Maximum atomic spin moment and degree of spin polarisation near the Fermi level of crystals that contain rhenium

For 11 crystals that contain rhenium, the maximum atomic spin moment and degree of spin polarisation near the Fermi level were calculated with r2SCAN+rVV10 using VASP 6.6.1, and the results are given below. These calculations were performed on structures that had already been relaxed at the rev-vdW-DF2 level. The mean atomic mass listed in the table follows from the formula of each crystal rather than from the computed results.

```
crystal,structure,max. spin moment of an atom (μB),degree of spin polarisation (%),mean atomic mass (u)
ReMoTe4,P-6m2,1.0,77.76,132
NbReTe4,P3m1,1.4,12.61,132
ReWSe4,P-6m2,0.9,86.13,114
VReTe2Se2,P-6m2,1.1,15.36,108
ReSnSe4,P-3m1,2.3,6.93,103
ReSnSe4,P2/m,1.5,17.29,103
ReMoSe4,P-6m2,0.9,77.95,100
VReSe4,P-6m2,0.9,13.67,92
PdReSe2S2,P3m1,0.9,80.99,86
PtReSnS6,P3m1,2.1,4.12,77
ReSnS4,P3m1,0.9,62.51,72
```

The maximum atomic spin moment and the degree of spin polarisation near the Fermi level largely run in opposite directions: the higher the degree of spin polarisation near the Fermi level, the smaller the maximum atomic spin moment in most cases. One deviation is found for ReMoTe4 and VReSe4. The degree of spin polarisation near the Fermi level is 77.76 % for ReMoTe4 and 13.67 % for VReSe4, while the maximum atomic spin moment is 1.0 μB and 0.9 μB, so the maximum atomic spin moment of ReMoTe4 is larger despite its higher degree of spin polarisation near the Fermi level. When the table is divided into the 4 crystals that contain tin and the rest, mean values of the maximum atomic spin moment of 1.7 μB and 1.0 μB are found.

Calculations like these leave open whether all of the crystals can be made, and some of them exist only on paper.